Density of states near the Fermi level and formation energy across crystals of space group Fm-3m

The density of states near the Fermi level and formation energy below are computed values. We got them with PBEsol in Quantum ESPRESSO, for 18 crystals of space group Fm-3m.

```
crystal,DOS within 0.2 eV of the Fermi level (states/eV per atom),formation energy (eV/atom)
Tl6Mo,0.980,0.543
Cu7W,1.015,0.330
CuHg3,0.336,0.224
PdPt3,0.952,0.084
AlRu7,1.136,0.036
Pd7W,1.010,-0.028
TaW3,0.388,-0.091
YPb2PS6,0.360,-0.494
LaH3,0.038,-0.647
La2TiFeSe6,0.593,-1.106
K2TaBr6,0.871,-1.414
Sr2FeNiO6,0.409,-1.889
Sr2RuSnO6,0.412,-2.022
BaSrW2O6,0.312,-2.458
Ca2ScRuO6,0.337,-2.475
Sr2ScRuO6,0.313,-2.577
Ba2ScRuO6,0.273,-2.579
BaSrV2O6,0.331,-2.837
```

Put the formation energy next to the density of states near the Fermi level. Mostly, when one goes up, so does the other. Here's an exception. The formation energy of CuHg3, 0.224 eV/atom, is higher than the -1.414 eV/atom of K2TaBr6. Even so, the density of states near the Fermi level of CuHg3 is lower: 0.336 states/eV per atom, where K2TaBr6 has 0.871 states/eV per atom. Put LaH3 and Ca2ScRuO6 side by side as well. Formation energy: -0.647 eV/atom for LaH3, -2.475 eV/atom for Ca2ScRuO6. So LaH3 is the one with the higher formation energy. Density of states near the Fermi level: 0.038 states/eV per atom for LaH3, 0.337 states/eV per atom for Ca2ScRuO6. Here the density of states near the Fermi level of LaH3 is the lower one. For the density of states near the Fermi level, the two ends are AlRu7 at 1.136 states/eV per atom and LaH3 at 0.038 states/eV per atom. Average the density of states near the Fermi level over the 7 crystals that contain oxygen. You get 0.341 states/eV per atom. Over the rest, 0.698 states/eV per atom. In the series Ca2ScRuO6 0.337 states/eV per atom, Sr2ScRuO6 0.313 states/eV per atom, Ba2ScRuO6 0.273 states/eV per atom, only one element changes, going down the group. And the density of states near the Fermi level drops every step of the way.